# Calculated defect formation energy and maximum shift of a host atom across point defects in crystals that contain selenium

This table gathers 15 point defects in crystals that contain selenium and gives the defect formation energy and maximum shift of a host atom of each, as PET-OMat-S predicts them in UPET.

\begin{tabular}{lrrrr}
\hline
crystal & crystal structure & defect & defect formation energy (eV) & max. shift of a host atom (Å) \\
\hline
Cd3SeS2 & P3m1 & S interstitial, cell of 37 atoms & 1.39 & 1.118 \\
Cd6Te2SeS3 & P3m1 & S vacancy (site 1 of 3), cell of 35 atoms & 2.46 & 0.850 \\
Cd2TeSe & P-4m2 & Te vacancy, cell of 31 atoms & 2.23 & 0.842 \\
Zn4SeS3 & P3m1 & S vacancy (site 2 of 3), cell of 31 atoms & 3.63 & 0.668 \\
B2SeC & R3m & B vacancy (3-fold site), cell of 27 atoms & 2.87 & 0.406 \\
Sc2SeO2 & I4/mmm & Se vacancy, cell of 44 atoms & 3.00 & 0.282 \\
ZnCdSeS & Pmm2 & Cd interstitial, cell of 33 atoms & 2.59 & 0.262 \\
Sn3Pb5Se8 & P2/m & Se vacancy (site 3 of 5), cell of 31 atoms & 2.09 & 0.259 \\
CdPbTeSe & R3m & Te vacancy, cell of 27 atoms & 1.31 & 0.243 \\
ZrSeO & P4/nmm & Zr vacancy, cell of 23 atoms & 7.53 & 0.240 \\
Ga4FeAgSe8 & C2 & Fe interstitial, cell of 29 atoms & 0.10 & 0.214 \\
LiIn2CuSe4 & I-4 & Cu-on-In antisite (site 2 of 2), cell of 32 atoms & 1.75 & 0.194 \\
Pb7TeSe5S & R3m & Pb vacancy (site 5 of 7), cell of 41 atoms & 1.49 & 0.139 \\
NbWSeS3 & – & Nb vacancy, sheet, cell of 35 atoms & 6.46 & 0.111 \\
Mg2Cd4Se3S3 & P-3m1 & Cd-on-Mg antisite, cell of 36 atoms & 1.76 & 0.073 \\
\hline
\end{tabular}

The defect formation energy ranges from 0.10 eV for the Fe interstitial in Ga4FeAgSe8 up to 7.53 eV for the Zr vacancy in ZrSeO. The defect formation energy and the maximum shift of a host atom show no clear relation in this table. The defects carry no charge. Their energies treat atoms as exchanged with the pure elements.